Films with (010) faces: electron affinity, surface energy and mean nearest-neighbour distance

The numbers below are calculated, not measured: electron affinity, surface energy and mean nearest-neighbour distance for 10 films with (010) faces, obtained with optB88-vdW in CP2K.

```
crystal           crystal structure    film  electron affinity (eV)  surface energy (J/m²)  mean nearest-neighbour distance (Å)
LaCO(010)                      C2/m   5.9 Å                   1.705                   1.10                               1.9649
Al4SbAs2P(010)                   Cm  10.2 Å                   4.313                   0.82                               2.4443
CsI3(010)                      Pnma  10.2 Å                   4.343                   0.17                               3.2073
Sc2GeTe2Se2(010)               Imm2   8.7 Å                   4.344                   0.41                               2.6875
SnS(010)                       Pnma   8.0 Å                   4.004                   0.55                               2.5818
RbAuI3(010)                    C2/m  11.8 Å                   5.406                   0.24                               2.8970
PtI2(010)                    P2_1/c  12.8 Å                   5.375                   0.52                               2.6494
ZrTiO4(010)                P2_12_12  12.8 Å                   4.205                   1.42                               1.9240
Nb2AsP(010)                    Imm2   3.4 Å                   5.060                   1.91                               2.4672
Li2O(010)                      Pnma   6.2 Å                   1.608                   0.98                               1.8821
```

In this set, Nb2AsP(010) has the highest surface energy, 1.91 J/m², and CsI3(010) the lowest, 0.17 J/m². There is a general tendency for the mean nearest-neighbour distance to be smaller when the surface energy is higher, but it is a tendency, not a strict rule.

Compare Nb2AsP(010) with Li2O(010). Although Nb2AsP(010) has the higher surface energy, 1.91 J/m² against 0.98 J/m², its mean nearest-neighbour distance of 2.4672 Å is larger than that of Li2O(010), 1.8821 Å. The 3 crystals that contain iodine have a mean surface energy of 0.31 J/m², and the rest have a mean of 1.03 J/m².